The table lists the lattice parameter a and density of 6 crystals of space group P4/mmm that contain sulfur, calculated with SevenNet-l3i5 in SevenNet. Of the listed quantities, the mean atomic mass is the one that does not depend on the calculations, since the formula determines it.

\begin{tabular}{lrrr}
\hline
crystal & mean atomic mass (u) & a (Å) & density (g/cm³) \\
\hline
LaVSO2 & 50.8 & 4.06 & 5.64 \\
MnCrS2 & 42.8 & 3.57 & 4.40 \\
Pb2SeS & 131.4 & 4.32 & 7.63 \\
Pb4Se3S & 137.2 & 4.36 & 7.77 \\
PbSnS2 & 97.5 & 4.19 & 6.23 \\
BaSnSO2 & 64.0 & 4.29 & 5.76 \\
\hline
\end{tabular}

No crystal in the table has a lattice parameter a above that of Pb4Se3S, which is 4.36 Å, and none has one below that of MnCrS2, which is 3.57 Å. The lattice parameter a mostly follows the density: crystals with a higher density generally show a larger lattice parameter a. The trend does not hold for PbSnS2 and BaSnSO2. Although PbSnS2 has the higher density, 6.23 g/cm³ compared with 5.76 g/cm³, its lattice parameter a of 4.19 Å is smaller than that of BaSnSO2, 4.29 Å.